What follows are calculated minimum direct gaps for 9 crystals that contain potassium. I did the calculations in GPAW 26.7.0 at the HSE06@PBE level. The atomic positions and cells were taken from a prior r2SCAN relaxation. Keep in mind that the mean atomic mass is not a computed result. It is fixed by the composition.

| crystal | structure | mean atomic mass (u) | minimum direct gap (eV) |
|---|---|---|---|
| KGeAsO | R3m | 51 | 1.5 |
| KAuSe | Cmcm | 105 | 3.0 |
| KSrI3 | P4/mbm | 101 | 4.3 |
| KAs4BrO6 | P6/mmm | 43 | 4.5 |
| K6ZnCdH10 | I-42m | 23 | 4.7 |
| K2PO3F | Pnma | 25 | 6.5 |
| K2CaC2O6 | R-3m | 22 | 6.5 |
| CsKH2F4 | I422 | 31 | 8.6 |
| K2HfF6 | Fm-3m | 41 | 9.4 |

Where the minimum direct gap is larger, the mean atomic mass is mostly lower. K2HfF6 and K6ZnCdH10 don't fit the trend. Although K2HfF6 has the larger minimum direct gap (9.4 eV versus 4.7 eV), its mean atomic mass is higher: 41 u against 23 u. The minimum direct gap ranges from 1.5 eV for KGeAsO up to 9.4 eV for K2HfF6. I averaged the minimum direct gap separately: 8.2 eV for the 3 crystals that contain fluorine, and 4.1 eV for the rest.